For this exercise we took 10 crystals that contain oxygen and calculated their minimum direct gap, maximum zone-centre phonon frequency without LO shift and Debye temperature with PBEsol, using the unnamed code. The results are in the table. Whether all of these crystals can be made was not something these calculations revealed. Some of them are found only on paper.

```
crystal      structure  minimum direct gap (eV)  max. phonon at Γ, no LO shift (cm⁻¹)  elastic Debye temperature (K)
TlCu7O4           C2/m                    0.480                                690.81                         136.53
Ba3Ta2O8          R-3m                    4.576                                867.84                         252.71
HfZn4SiO8          I-4                    2.502                                841.66                         336.19
LaTaO4            P2/c                    4.152                                777.91                         395.24
Ca3HgO4         P4/mmm                    1.038                                473.33                         448.36
Zn2AlInO5     P6_3/mmc                    1.573                                717.24                         464.62
Ba2TiPbO6        Fm-3m                    1.672                                730.85                         465.07
GaCuO2        P6_3/mmc                    1.659                                748.55                         474.49
NaLaSn2O6       P4/mmm                    2.222                                759.77                         502.30
Mg2TaSb3O12       Cmm2                    1.889                                831.27                         567.32
```

The maximum zone-centre phonon frequency without LO shift was highest for Ba3Ta2O8 at 867.84 cm⁻¹ and lowest for Ca3HgO4 at 473.33 cm⁻¹. The maximum zone-centre phonon frequency without LO shift and the minimum direct gap tended to move together. Crystals whose maximum zone-centre phonon frequency without LO shift was higher mostly had a minimum direct gap that was larger. The trend did not hold for every pair. TlCu7O4 had the higher maximum zone-centre phonon frequency without LO shift (690.81 cm⁻¹ against 473.33 cm⁻¹), yet its minimum direct gap (0.480 eV) was smaller than that of Ca3HgO4 (1.038 eV). The 3 crystals that contain tantalum had a mean maximum zone-centre phonon frequency without LO shift of 825.67 cm⁻¹. For the other crystals the mean was 708.89 cm⁻¹.